### Calculated values of effective electron mass, shear modulus, volume per atom and Debye temperature across crystals of space group Pm that contain nitrogen

Using PBEsol as implemented in the unnamed plane-wave code, we computed the effective electron mass, shear modulus, volume per atom and Debye temperature of 10 crystals of space group Pm that contain nitrogen. The table below summarizes these values.

```
crystal,electron mass (mₑ),shear modulus (GPa),volume per atom (Å³),elastic Debye temperature (K)
Ga7BN8,0.2,120,10.541,674
Si5SnN8,0.5,88,11.332,703
Si4GeSnN8,0.4,82,11.694,647
Si2SnN4,0.4,73,12.016,579
Sc3AlN4,0.5,67,12.377,620
SiGeSnN4,0.3,63,12.887,501
Zr2HfSi3N8,1.1,39,13.063,396
Si2GeSn3N8,0.2,52,13.684,442
Y2ScGaN4,0.4,40,14.947,389
Y3AlN4,0.3,41,15.357,397
```

Among these crystals, Y3AlN4 has the largest volume per atom at 15.357 Å³, while Ga7BN8 has the smallest at 10.541 Å³. In general, the Debye temperature is lower where the volume per atom is larger, although the trend is not strict. An exception is Si5SnN8: its volume per atom is larger than that of Ga7BN8 (11.332 Å³ against 10.541 Å³), yet its Debye temperature is higher (703 K against 674 K).